**Computed mean nearest-neighbour distance, band gap and ionisation energy across films that contain germanium**

This table holds calculated mean nearest-neighbour distance, band gap and ionisation energy for 13 films that contain germanium. The method was PBE, and the program was the unnamed code.

| crystal | crystal structure | film | mean nearest-neighbour distance (Å) | band gap (eV) | ionisation energy (eV) |
|---|---|---|---|---|---|
| CaMgGe(110) | half-Heusler | 9.6 Å | 2.8439 | 0.7 | 3.619 |
| Si2GeC(110) | Pmn2_1 | 12.7 Å | 2.0115 | 0.2 | 4.639 |
| Si2GeSnC2(11-20) | P3m1 | 3.5 Å | 1.9320 | 0.6 | 4.645 |
| GeSn4C3(11-20) | P3m1 | 3.8 Å | 2.1420 | 0.6 | 4.762 |
| ZnGeP2(110) | I-42d | 5.8 Å | 2.3167 | 0.3 | 5.412 |
| Ag4GeCS6(010) | Cm | 11.8 Å | 2.1424 | 0.7 | 5.460 |
| BaLi2GeS4(100) | I-42m | 13.4 Å | 2.4123 | 2.2 | 6.106 |
| Li2GeO3(100) | Cmc2_1 | 9.7 Å | 1.8091 | 3.7 | 6.227 |
| MgGeO3(001) | C2/m | 22.9 Å | 1.8148 | 1.4 | 6.256 |
| Si2GeO6(001) | – | 8 Å, Ge at the surface | 1.7725 | 1.1 | 6.264 |
| GeSnO4(010) | Cmmm | 10.0 Å | 1.9557 | 0.9 | 7.158 |
| HfGeO4(100) | Cmmm | 16.5 Å | 1.9320 | 0.9 | 7.722 |
| SiGeO4(100) | Cmmm | 15.3 Å | 1.7953 | 2.5 | 7.930 |

The band gap is largest for Li2GeO3(100) and smallest for Si2GeC(110). The two values are 3.7 eV and 0.2 eV. In most cases, where the ionisation energy is higher, the band gap is larger. HfGeO4(100) goes against this. Its ionisation energy is higher than that of Li2GeO3(100) (7.722 eV against 6.227 eV). Yet its band gap is smaller (0.9 eV against 3.7 eV). The same break in the trend appears for ZnGeP2(110) and CaMgGe(110). The ionisation energy of ZnGeP2(110) (5.412 eV) is higher than that of CaMgGe(110) (3.619 eV). Even so, the band gap of ZnGeP2(110) (0.3 eV) is smaller than that of CaMgGe(110) (0.7 eV). Group 1: the 4 crystals that contain carbon, mean band gap 0.5 eV. Group 2: all others, mean band gap 1.5 eV.